**Table of lattice parameter a and elastic constant C13 for crystals of space group P3m1 that contain arsenic**

Calculations with PBEsol in Quantum ESPRESSO 7.5 gave the lattice parameter a and elastic constant C13 shown below for 12 crystals of space group P3m1 that contain arsenic. Mean atomic mass is derived from the formula, not from the calculations.

```
crystal     a (Å)  C13 (GPa)  mean atomic mass (u)
Al2InAsP2  4.0008         41                 50.94
Al2BAsP2   3.6963         50                 33.61
Al3As2P    3.9651         41                 43.63
Al4Sb3As   4.2579         29                 68.52
Al3SbAsP   4.0716         35                 51.43
MgCd2AsP   4.2190         36                 71.00
Al2SbAs    4.1711         31                 62.66
Al3SbAs2   4.1265         34                 58.76
AlIn2AsP2  4.1089         38                 65.58
B3BiAs2    3.5368         38                 65.21
AlIn3As4   4.2209         29                 83.89
SrMg2AsP   4.3374         28                 48.43
```

Crystals with a higher elastic constant C13 mostly have a smaller lattice parameter a. The tendency does not hold for Al2InAsP2 and B3BiAs2. Although Al2InAsP2 has the higher elastic constant C13, 41 GPa against 38 GPa, its lattice parameter a of 4.0008 Å is larger than the 3.5368 Å of B3BiAs2. Al2BAsP2 has the highest elastic constant C13 in the table, 50 GPa, and SrMg2AsP the lowest, 28 GPa.